Table of mean nearest-neighbour distance and formation energy for crystals of space group I4/mmm

This table holds the mean nearest-neighbour distance and formation energy of 9 crystals of space group I4/mmm. The numbers come from PBE calculations run in VASP. No calculation is needed for the mean atomic mass. The formula gives it.

| crystal | mean nearest-neighbour distance (Å) | mean atomic mass (u) | formation energy (eV/atom) |
|---|---|---|---|
| RbLaBi | 3.5948 | 144.45 | −0.5435 |
| Cd4CBr4 | 2.6936 | 86.81 | −0.1138 |
| NdPd2As2 | 2.6907 | 101.38 | −0.8580 |
| Cu3Pt2 | 2.5737 | 116.16 | −0.0717 |
| HfMn4Al8 | 2.5516 | 47.24 | −0.3369 |
| CaNi2As2 | 2.5307 | 61.46 | −0.6718 |
| Ba4TiNbSn2O12 | 2.2103 | 55.98 | −2.5793 |
| Li3ScCl4F2 | 2.1787 | 24.56 | −2.3630 |
| Mg3ZnO4 | 2.1262 | 25.29 | −2.3753 |

The mean nearest-neighbour distance spans from 2.1262 Å for Mg3ZnO4 to 3.5948 Å for RbLaBi. Compare the mean atomic mass and mean nearest-neighbour distance columns. Mostly, where the mean atomic mass is higher, the mean nearest-neighbour distance is larger too. The trend is not strict. For Cu3Pt2 the mean atomic mass is 116.16 u, for Cd4CBr4 it is 86.81 u. So Cu3Pt2 has the higher mean atomic mass. But the mean nearest-neighbour distance of Cu3Pt2 (2.5737 Å) is smaller than that of Cd4CBr4 (2.6936 Å).